Below, 6 crystals of space group P4mm are listed together with their densities of states near the Fermi level, which were obtained from LDA (VWN) calculations in FLEUR. Before the values were calculated, the structures were relaxed with PBE+D3(BJ). The mean atomic mass is included for reference and follows from the formula rather than from the calculations.

```
crystal     DOS within 0.2 eV of the Fermi level (states/eV per atom)  mean atomic mass (u)
InAgCl2F2                                                         0.2                    55
GaCuO2                                                            0.3                    41
HgBiO2                                                            1.0                   110
Cu4Te3Se                                                          0.5                    89
CeBiSe2Cl2                                                        1.6                    96
Fe4Te3Se                                                          0.9                    86
```

For CeBiSe2Cl2 a density of states near the Fermi level of 1.6 states/eV per atom was obtained, the highest in the set, and for InAgCl2F2 one of 0.2 states/eV per atom, the lowest. Crystals with a higher mean atomic mass tend to have a higher density of states near the Fermi level as well. Against the trend, a higher mean atomic mass is found for InAgCl2F2 than for GaCuO2 (55 u and 41 u), whereas the density of states near the Fermi level of InAgCl2F2 is lower: 0.2 states/eV per atom, compared with 0.3 states/eV per atom.